### Results for crystals of two elements: minimum direct gaps

I ran RPBE calculations in Quantum ESPRESSO for 10 crystals of two elements, and the table gives their minimum direct gaps. For the structures, I used the result of a relaxation with PBE done before these runs. The mean atomic mass column is derived from the formulas, not from the calculations.

| crystal | structure | mean atomic mass (u) | minimum direct gap (eV) |
|---|---|---|---|
| SiO2 | I4_1/amd | 20.03 | 6.567 |
| SiO2 | Cc | 20.03 | 5.728 |
| SiO2 | rutile | 20.03 | 5.113 |
| ZrO2 | Pca2_1 | 41.07 | 4.016 |
| ZrO2 | fluorite | 41.07 | 3.808 |
| SnO2 | I-4 | 50.24 | 2.361 |
| WO3 | P-42_1m | 57.96 | 1.290 |
| CdS | zinc blende | 72.23 | 1.210 |
| ZnO | wurtzite | 40.69 | 0.900 |
| SiGe | wurtzite | 50.36 | 0.437 |

Crystals with a larger minimum direct gap mostly have a lower mean atomic mass. Against this trend, SnO2 has a mean atomic mass of 50.24 u, which is higher than the 40.69 u of ZnO, although its minimum direct gap of 2.361 eV is larger than the 0.900 eV of ZnO. I split the table into the 4 crystals that contain silicon and the others. The mean minimum direct gap is 4.461 eV in the first group and 2.264 eV in the second. Of the crystals in the table, SiO2 (I4_1/amd) has the largest minimum direct gap, at 6.567 eV, and SiGe has the smallest minimum direct gap, at 0.437 eV.